For 10 crystals of four elements, we calculated the mean nearest-neighbour distance and density with r2SCAN, using VASP 6.6.1, and collect the results in the following table. No calculation is needed for the mean atomic mass, which follows from the formula.

| crystal | structure | mean nearest-neighbour distance (Å) | density (g/cm³) | mean atomic mass (u) |
|---|---|---|---|---|
| B4AsP2N | Amm2 | 1.7986 | 3.75 | 24 |
| KLaTi2O6 | P4/mmm | 2.1009 | 5.13 | 37 |
| TiMoCN | P4mm | 2.1232 | 7.02 | 42 |
| WMoS3O | Imm2 | 2.1798 | 6.50 | 65 |
| YSc4GaN6 | Cm | 2.1878 | 4.95 | 35 |
| ZrHf4Ti3O4 | Cm | 2.2191 | 9.86 | 84 |
| Zr2Hf2CN3 | R-3m | 2.2828 | 10.24 | 74 |
| AlCo2SiGe | P3m1 | 2.3231 | 6.48 | 49 |
| Ga2In3Sb2As3 | R3m | 2.6057 | 5.50 | 95 |
| NbAlRhW | P4mm | 2.6899 | 10.88 | 102 |

Looking down the table, one sees that the mean atomic mass mostly follows the mean nearest-neighbour distance: crystals with a larger mean nearest-neighbour distance usually have a higher mean atomic mass. The trend does not hold for YSc4GaN6 and TiMoCN. Although YSc4GaN6 has the larger mean nearest-neighbour distance of the two (2.1878 Å against 2.1232 Å), its mean atomic mass is lower than that of TiMoCN (35 u against 42 u). Here, too, the tendency does not hold for AlCo2SiGe compared with ZrHf4Ti3O4. With 2.3231 Å, AlCo2SiGe has the larger mean nearest-neighbour distance of the two (against 2.2191 Å for ZrHf4Ti3O4), but its mean atomic mass, 49 u, is lower than that of ZrHf4Ti3O4, 84 u. The mean nearest-neighbour distance hardly distinguishes YSc4GaN6 (2.1878 Å) from ZrHf4Ti3O4 (2.2191 Å), but the mean atomic mass does: 35 u against 84 u. The largest mean nearest-neighbour distance in the table belongs to NbAlRhW, with 2.6899 Å, and the smallest mean nearest-neighbour distance to B4AsP2N, with 1.7986 Å.